Electron affinity, minimum direct gap and ionisation energy of films with (010) faces

Each row gives one of 13 films with (010) faces. The columns hold the electron affinity, minimum direct gap and ionisation energy, as calculated with LAK in VASP 6.6.1. The geometries used here come from an earlier relaxation with PBEsol.

| crystal | crystal structure | film | electron affinity (eV) | minimum direct gap (eV) | ionisation energy (eV) |
|---|---|---|---|---|---|
| Sr2ICl3(010) | – | 13 Å, I at the surface | 2.7 | 4.225 | 6.94 |
| ZrHfO4(010) | Pmmn | 3.6 Å | 2.2 | 4.266 | 6.45 |
| Zn3HgS4(010) | Cm | 9.6 Å | 3.8 | 2.498 | 6.26 |
| ZnGeN2(010) | Pna2_1 | 6.4 Å | 4.1 | 2.145 | 6.20 |
| AgPS3(010) | C2/m | 6.7 Å | 3.7 | 2.263 | 5.97 |
| Al2GaInP4(010) | Cm | 7.9 Å | 4.0 | 2.159 | 5.96 |
| MgZn2CdTe4(010) | Cm | 4.4 Å | 2.9 | 2.747 | 5.62 |
| AgBi2S3Cl(010) | P2_1/m | 7.9 Å | 4.1 | 1.293 | 5.39 |
| PdSeS(010) | P2_1/c | 5.8 Å | 4.6 | 0.928 | 5.35 |
| Si5Sn(010) | Imm2 | 17.8 Å, H-capped | 3.5 | 1.034 | 4.50 |
| GeSnTe2(010) | Cm | 6.4 Å | 4.0 | 0.449 | 4.44 |
| ScInN2(010) | – | 9 Å, Sc at the surface | 2.4 | 2.405 | 4.28 |
| ScAlN2(010) | C2/m | 7.6 Å | 2.9 | 1.229 | 4.00 |

ZrHfO4(010) has the largest minimum direct gap in the table, at 4.266 eV. GeSnTe2(010) has the smallest, at 0.449 eV. The ionisation energy and the minimum direct gap tend to rise together. Some crystals do not follow this. AgBi2S3Cl(010) and ScInN2(010) do not fit the tendency. The ionisation energy is 5.39 eV for AgBi2S3Cl(010) and 4.28 eV for ScInN2(010). The minimum direct gap is 1.293 eV for AgBi2S3Cl(010) and 2.405 eV for ScInN2(010), so the minimum direct gap of AgBi2S3Cl(010) is smaller.